The table lists volume per atom and density of states near the Fermi level for 10 crystals of space group Pmm2, calculated with PBE in VASP.

| crystal | volume per atom (Å³) | DOS within 0.2 eV of the Fermi level (states/eV per atom) |
|---|---|---|
| Mn2CrCo | 10.77 | 1.241 |
| MnCoNi3Pd3 | 13.05 | 1.102 |
| TaWC2 | 11.07 | 0.625 |
| InBSbAs | 23.68 | 0.486 |
| Zr2HfTiSi4 | 17.34 | 0.451 |
| TaW2MoP4 | 14.92 | 0.402 |
| GaBSbP | 19.43 | 0.380 |
| Al2Cd3Pt3 | 18.36 | 0.311 |
| Au6GeSn | 18.93 | 0.284 |
| Ge7Sn | 25.35 | 0.043 |

The density of states near the Fermi level spans 0.043 states/eV per atom (Ge7Sn) to 1.241 states/eV per atom (Mn2CrCo). Crystals with a higher density of states near the Fermi level mostly have a smaller volume per atom. InBSbAs and Al2Cd3Pt3 run against this: InBSbAs has the higher density of states near the Fermi level (0.486 states/eV per atom against 0.311 states/eV per atom), yet its volume per atom is larger, 23.68 Å³ against 18.36 Å³.